### Calculated net spin moment per atom, band gap on the k-point mesh, formation energy and volume per atom of crystals that contain manganese

This table gives calculated net spin moment per atom, band gap on the k-point mesh, formation energy and volume per atom for 13 crystals that contain manganese. The calculations used PBE+U and were run in VASP. Zero stands for any gap under 0.1 eV.

```
crystal      structure  net moment per atom (μB)  gap on the k-point mesh (eV)  formation energy (eV/atom)  volume per atom (Å³)
Mn2InO4         spinel                      1.29                           0.0                      −1.955                  12.7
MnNiHg2F10      P2_1/c                      0.36                           1.6                      −2.111                  14.4
MnAg2Se2O8        C2/c                      0.00                           1.0                      −1.146                  14.9
VMn2O5            C2/c                      1.12                           0.2                      −2.124                  11.0
Ba2LuMn4O8        Cmmm                      1.22                           0.0                      −2.536                  14.8
Ba3Mn2WO9     P6_3/mmc                      0.53                           0.0                      −2.632                  14.1
MnAg5O4         Pmn2_1                      0.40                           0.0                      −0.604                  15.4
TiMnO3             R-3                      0.00                           2.6                      −2.956                  11.5
Nb2Mn2PbO9      Cmc2_1                      0.57                           0.0                      −2.381                  13.6
Cs4Mn3CdF12       R-3m                      0.25                           3.0                      −2.935                  18.9
Mn2CdSiO5       P4/nmm                      0.00                           1.3                      −2.270                  12.5
MnBO3             C2/c                      0.80                           0.3                      −2.413                   9.5
Rb6Mn2O7        P2_1/c                      0.00                           1.3                      −1.722                  21.5
```

The net spin moment per atom mostly goes down as the band gap on the k-point mesh goes up. Compare MnNiHg2F10 and MnAg2Se2O8. The band gap on the k-point mesh is 1.6 eV for MnNiHg2F10 and 1.0 eV for MnAg2Se2O8, so MnNiHg2F10 has the larger band gap on the k-point mesh. Still, its net spin moment per atom of 0.36 μB is larger than the 0.00 μB of MnAg2Se2O8. VMn2O5 and Ba3Mn2WO9 are another exception. VMn2O5 has the larger band gap on the k-point mesh (0.2 eV against 0.0 eV), yet its net spin moment per atom is larger than that of Ba3Mn2WO9: 1.12 μB against 0.53 μB.